Formation energy and minimum optical phonon frequency across crystals of space group P4/mmm

This page collects 11 crystals of space group P4/mmm together with their formation energy and minimum optical phonon frequency, which we calculated with PBE using VASP 6.6.1. The mean atomic mass in the table was not calculated but simply worked out from each formula.

<table>
<tr><th>crystal</th><th>formation energy (eV/atom)</th><th>min. optical phonon at Γ (cm⁻¹)</th><th>mean atomic mass (u)</th></tr>
<tr><td>RuW</td><td>0.06</td><td>138.6</td><td>142.5</td></tr>
<tr><td>Y2ZnPt</td><td>-0.80</td><td>81.3</td><td>109.6</td></tr>
<tr><td>TaCo2Ag</td><td>0.09</td><td>94.5</td><td>101.7</td></tr>
<tr><td>Al3Pt</td><td>-0.46</td><td>74.6</td><td>69.0</td></tr>
<tr><td>ZnGa2</td><td>0.03</td><td>48.0</td><td>68.3</td></tr>
<tr><td>Na2PbPN</td><td>0.32</td><td>-108.6</td><td>59.6</td></tr>
<tr><td>RbLaSn2O6</td><td>-2.09</td><td>-36.8</td><td>55.8</td></tr>
<tr><td>Ti2CoCu</td><td>-0.21</td><td>105.2</td><td>54.6</td></tr>
<tr><td>RbLaTi2O6</td><td>-3.02</td><td>-162.5</td><td>41.6</td></tr>
<tr><td>Li6S2ICl</td><td>-1.33</td><td>-128.1</td><td>26.8</td></tr>
<tr><td>CaMgF4</td><td>-3.61</td><td>42.9</td><td>23.4</td></tr>
</table>

On the whole, the mean atomic mass follows the minimum optical phonon frequency: where the minimum optical phonon frequency is higher, the mean atomic mass tends to be higher too. One exception to this is Ti2CoCu, which has a higher minimum optical phonon frequency than Al3Pt (105.2 cm⁻¹ against 74.6 cm⁻¹), yet its mean atomic mass of 54.6 u is lower than the 69.0 u of Al3Pt. Likewise, CaMgF4 has a higher minimum optical phonon frequency than Na2PbPN, with 42.9 cm⁻¹ against -108.6 cm⁻¹, and still its mean atomic mass of 23.4 u is lower than the 59.6 u found for Na2PbPN. Where the table gives a negative phonon frequency, the value is really imaginary, and this tells us that the structure as written is not stable.